### Values of distance to the site's neighbours and maximum gap near the Fermi level for point defects in crystals that contain gallium

The following table covers 15 point defects in crystals that contain gallium. It shows their calculated distance to the site's neighbours and maximum gap near the Fermi level, obtained with PBEsol in the unnamed code.

| crystal | crystal structure | defect | mean distance to neighbours (Å) | max. gap near the Fermi level (eV) |
|---|---|---|---|---|
| ZnAlGaO4 | Imma | In-doped, cell of 28 atoms | 2.0810 | 2.453 |
| GaIn4P5 | R3m | Pb-doped, cell of 30 atoms | 2.6730 | 0.295 |
| Al7GaP8 | Pm | Ge-doped, cell of 32 atoms | 2.4364 | 1.358 |
| ScGaN2 | R-3m | 14.3% Ca | 2.3124 | 1.569 |
| Sc2GaInO6 | R3 | Sn-doped, cell of 40 atoms | 2.1053 | 2.940 |
| LaGaO3 | R-3c | Al-doped, cell of 40 atoms | 1.9130 | 3.953 |
| GaS | – | Ge-doped, sheet, cell of 36 atoms | 2.4365 | 1.738 |
| AlGa3O6 | R3 | Hg-doped, cell of 40 atoms | 2.2312 | 2.192 |
| Ga2AsP | P-4m2 | 12.5% Hg | 2.5057 | 0.343 |
| GaP | zinc blende | 25% Ge | 2.4053 | 0.438 |
| GaCuTe2 | I-42d | Zn-doped, cell of 32 atoms | 2.6154 | 0.396 |
| Al3Ga4Sb7 | Cm | Te-doped, cell of 42 atoms | 2.7564 | 0.463 |
| AlGaO3 | R32 | Zn-doped, cell of 40 atoms | 2.0477 | 3.634 |
| GaCuO2 | P6_3/mmc | F-doped, cell of 32 atoms | 2.0900 | 0.525 |
| Ga3AlN4 | P3m1 | O-doped, cell of 32 atoms | 2.0068 | 1.921 |

For the distance to the site's neighbours, the two ends of the range are Te-doped Al3Ga4Sb7 and Al-doped LaGaO3. Te-doped Al3Ga4Sb7 sits at the top with 2.7564 Å, and Al-doped LaGaO3 sits at the bottom with 1.9130 Å. Compare the columns for distance to the site's neighbours and maximum gap near the Fermi level. Where the distance to the site's neighbours is larger, the maximum gap near the Fermi level is mostly smaller. The tendency does not hold everywhere. Take Sn-doped Sc2GaInO6 and O-doped Ga3AlN4. The distance to the site's neighbours of Sn-doped Sc2GaInO6 is 2.1053 Å and that of O-doped Ga3AlN4 is 2.0068 Å, so Sn-doped Sc2GaInO6 has the larger distance to the site's neighbours. Even so, the maximum gap near the Fermi level of Sn-doped Sc2GaInO6 is larger than that of O-doped Ga3AlN4, 2.940 eV compared with 1.921 eV. The same kind of exception appears for Ge-doped GaS and F-doped GaCuO2. Although Ge-doped GaS has the larger distance to the site's neighbours of the two (2.4365 Å against 2.0900 Å), its maximum gap near the Fermi level of 1.738 eV is larger than that of F-doped GaCuO2, which is 0.525 eV. Sn-doped Sc2GaInO6 and F-doped GaCuO2 have nearly the same distance to the site's neighbours, 2.1053 Å and 2.0900 Å. Their values of maximum gap near the Fermi level, however, differ clearly: 2.940 eV against 0.525 eV. For the distance to the site's neighbours, a mean of 2.0780 Å holds for the 6 crystals that contain oxygen, and a mean of 2.4609 Å for the others.